Calculations with PET-OMat-S in UPET 0.3.1 supply the volume per atom and formation energy of 13 crystals that contain nickel, and the table collects the results. Unlike the other columns, the mean atomic mass is not computed from the calculations. It is fixed by the formula alone.

| crystal | structure | mean atomic mass (u) | volume per atom (Å³) | formation energy (eV/atom) |
|---|---|---|---|---|
| ZrNbNi2Si4 | Pmmm | 51.73 | 14.4 | -0.24 |
| TiCoNi2Si2 | Pmc2_1 | 46.73 | 12.3 | -0.58 |
| Ni3SiGe | Cmcm | 55.36 | 12.5 | -0.36 |
| Al4CoNi2Rh | Fmm2 | 48.39 | 12.4 | -0.72 |
| NiCu3Ag2Sn2 | Pm | 87.81 | 15.8 | 0.02 |
| Ga2Ni3Sb2 | C2/m | 79.86 | 17.0 | -0.24 |
| Hf4NiP | P4/mcc | 133.94 | 17.9 | -0.63 |
| Al5CoNi2PtRu | Amm2 | 60.74 | 12.8 | -0.72 |
| Hf2TiNiSi4 | Pm | 71.98 | 15.7 | -0.53 |
| YNiGe3 | Cmmm | 73.10 | 18.2 | -0.58 |
| Al2NiRh | C2/m | 53.89 | 13.5 | -0.57 |
| Fe2NiRh | P4/mmm | 68.32 | 12.5 | 0.00 |
| Co2NiS4 | spinel | 43.54 | 14.5 | -0.47 |

A general trend links the two properties, in that a larger volume per atom usually comes with a higher mean atomic mass. A counterexample is provided by Co2NiS4, whose volume per atom of 14.5 Å³ is larger than the 12.5 Å³ of Ni3SiGe, while its mean atomic mass (43.54 u) is nevertheless lower than the 55.36 u of Ni3SiGe. Grouping the table in two, the 3 crystals that contain rhodium reach a mean volume per atom of 12.8 Å³, and the other crystals one of 15.1 Å³. YNiGe3 stands out with a volume per atom of 18.2 Å³, the largest in the table, while the volume per atom of TiCoNi2Si2, at 12.3 Å³, is the smallest.